# Properties of point defects in crystals that contain oxygen: maximum shift of a host atom and maximum gap near the Fermi level

In the following table, 6 point defects in crystals that contain oxygen are compared by their maximum shift of a host atom and maximum gap near the Fermi level, as calculated with PBE in CP2K 2026.2.

| crystal | crystal structure | defect | max. shift of a host atom (Å) | max. gap near the Fermi level (eV) |
|---|---|---|---|---|
| PbTiO3 | P4mm | Ti interstitial, cell of 31 atoms | 0.92 | 1.50 |
| TaAsO5 | Pnma | O vacancy (site 4 of 4), cell of 27 atoms | 2.54 | 2.78 |
| Mg2GeO4 | P-3m1 | Mg vacancy (site 2 of 2), cell of 27 atoms | 0.08 | 2.68 |
| MgO | R-3m | O interstitial, −2.4% biaxial strain in the (111) plane, cell of 33 atoms | 0.69 | 4.55 |
| ZrTiPb2O6 | Imm2 | Ti-on-Zr antisite, cell of 40 atoms | 0.13 | 2.54 |
| SrCaTi2O6 | I-42m | Sr-on-Ca antisite, cell of 40 atoms | 0.11 | 2.06 |

Among these crystals, the O vacancy in TaAsO5 shows the largest maximum shift of a host atom (2.54 Å), while the Mg vacancy in Mg2GeO4 shows the smallest (0.08 Å). No clear relation between the maximum shift of a host atom and the maximum gap near the Fermi level is apparent in this table.